**Table of distance to the site's neighbours and change in volume per atom for sulfur-doped crystals**

This table lists distance to the site's neighbours and change in volume per atom for 8 sulfur-doped crystals. All values were calculated with SevenNet-l3i5 in SevenNet.

| crystal | crystal structure | defect | mean distance to neighbours (Å) | change in volume (%) |
|---|---|---|---|---|
| TiC | rock salt | S-doped, cell of 54 atoms | 2.3150 | 1.4 |
| Al6C3N2 | R-3m | S-doped, cell of 33 atoms | 2.3317 | 3.6 |
| BN | I-4m2 | S-doped, −2% biaxial strain in the (001) plane, cell of 32 atoms | 1.8268 | 2.5 |
| Al4In4AsP7 | P2 | S-doped, cell of 32 atoms | 2.5503 | 0.0 |
| In2SbAs | I-42d | S-doped, cell of 32 atoms | 2.7221 | 0.1 |
| LiO | P6_3/mmc | S-doped, cell of 32 atoms | 1.7336 | 3.3 |
| ZrHf3Ti2N6 | Pm | S-doped, cell of 24 atoms | 2.3942 | 3.5 |
| CaF2 | fluorite | S-doped, cell of 24 atoms | 2.5901 | 6.2 |

In this table, distance to the site's neighbours and change in volume per atom show no clear relation. The change in volume per atom ranges from 0.0 % for S-doped Al4In4AsP7 to 6.2 % for S-doped CaF2.